Calculated density of states near the Fermi level and Fermi velocity across crystals that contain hydrogen

For 14 crystals that contain hydrogen, the table gives the density of states near the Fermi level and Fermi velocity that FLEUR MaX-R8.1 yields at the LDA level. The structures come from a prior relaxation with PBEsol. The formula alone fixes the mean atomic mass, so the calculations do not affect it.

| crystal | structure | DOS within 0.2 eV of the Fermi level (states/eV per atom) | mean Fermi velocity (×10⁵ m/s) | mean atomic mass (u) |
|---|---|---|---|---|
| LuH2 | fluorite | 0.20 | 7.062 | 59.00 |
| Pb2PH | P3m1 | 0.26 | 6.208 | 111.60 |
| ScH2 | fluorite | 0.24 | 5.539 | 15.66 |
| LaH2 | fluorite | 0.32 | 5.018 | 46.98 |
| ZrH2 | I4/mmm | 0.19 | 4.522 | 31.08 |
| NiH | rock salt | 0.39 | 4.377 | 29.85 |
| VH2 | fluorite | 0.45 | 3.559 | 17.65 |
| ScTaH2 | Pmmm | 0.40 | 3.431 | 56.98 |
| VH | rock salt | 0.78 | 3.138 | 25.98 |
| ScCoH2 | Pmmm | 0.64 | 2.932 | 26.48 |
| HfH2 | fluorite | 0.41 | 2.839 | 60.17 |
| ZrH2 | fluorite | 0.46 | 2.590 | 31.08 |
| ScVH2 | Pmmm | 0.57 | 2.541 | 24.48 |
| TbH2 | fluorite | 3.93 | 0.467 | 53.65 |

The table places TbH2 at the top in density of states near the Fermi level, with 3.93 states/eV per atom, and ZrH2 (I4/mmm) at the bottom, with 0.19 states/eV per atom. A higher density of states near the Fermi level tends to go with a lower Fermi velocity in this set. An exception is Pb2PH, whose density of states near the Fermi level of 0.26 states/eV per atom is higher than that of ZrH2 (I4/mmm) (0.19 states/eV per atom), while its Fermi velocity, 6.208 ×10⁵ m/s, is higher than that of ZrH2 (I4/mmm), 4.522 ×10⁵ m/s.